The table lists 11 films that contain titanium with their work function and density of states near the Fermi level. All values were calculated with PBE in GPAW.

| crystal | crystal structure | film | work function (eV) | DOS within 0.2 eV of the Fermi level (states/eV per atom) |
|---|---|---|---|---|
| TiTa(010) | Cmmm | 18.6 Å | 4.51 | 1.79 |
| TiSi(110) | – | 7 Å, Si at the surface | 4.45 | 0.93 |
| TiNbRu2(110) | P4/mmm | 8.7 Å | 4.43 | 0.75 |
| ZrTiGe2(11-20) | R-3m | 3.8 Å | 4.30 | 0.92 |
| Ti3Sn(0001) | P6_3/mmc | 9.5 Å | 4.28 | 1.53 |
| TiAl2(010) | Cmmm | 12.2 Å | 4.25 | 0.48 |
| TiAl4Cu(010) | Amm2 | 7.9 Å | 4.12 | 0.58 |
| TiNbC2(10-10) | R-3m | 5.4 Å | 4.01 | 0.63 |
| ZrTiFe2H2(010) | Amm2 | 9.0 Å | 3.46 | 0.58 |
| Zr2TiC3(001) | Immm | 4.9 Å | 3.32 | 0.45 |
| ZrTiN2(110) | P4/mmm | 11.1 Å | 2.43 | 0.42 |

The largest value of the work function is 4.51 eV, for TiTa(010). The smallest is 2.43 eV, for ZrTiN2(110). In most cases, the crystal with the larger work function also has the higher density of states near the Fermi level. Some pairs break this pattern. Against the trend, the density of states near the Fermi level of TiNbRu2(110) is lower than that of Ti3Sn(0001), at 0.75 states/eV per atom against 1.53 states/eV per atom. This holds although the work function of TiNbRu2(110) is larger, at 4.43 eV against 4.28 eV. TiAl2(010) is a further exception. Its work function is larger than that of TiNbC2(10-10), at 4.25 eV against 4.01 eV. Its density of states near the Fermi level is nevertheless lower, at 0.48 states/eV per atom against 0.63 states/eV per atom. Among the crystals, 4 contain zirconium. Their mean work function is 3.38 eV, against 4.29 eV for the rest.